# Crystals of three elements: calculated band gaps

We calculated the band gaps of 9 crystals of three elements with TASK in GPAW 26.7.0. The table gives the values. Before these calculations, the structures were relaxed with HSE06. Unlike the other columns, the mean atomic mass did not come from the calculations. It followed directly from the formula.

```
crystal,mean atomic mass (u),band gap (eV)
AlAuTe2 (I-42d),119.8,1.367
AgAsSe2 (R3m),85.2,0.545
AlAgSe2 (I-42d),73.2,2.786
ZnSiAs2 (I-42d),60.8,1.976
ScAgS2 (I-42d),54.2,2.611
GeSnC2 (P-4m2),53.8,1.908
Sc2InN3 (C2/c),41.1,2.211
SrCaO2 (R-3m),39.9,5.039
Mg2GeO4 (I-42d),26.5,5.683
```

Crystals with a larger band gap mostly had a lower mean atomic mass. Comparing AlAgSe2 with GeSnC2 went against the tendency: the band gap of AlAgSe2 was larger (2.786 eV against 1.908 eV), yet its mean atomic mass was higher (73.2 u against 53.8 u). The largest band gap in the table was found for Mg2GeO4 (5.683 eV), the smallest band gap for AgAsSe2 (0.545 eV).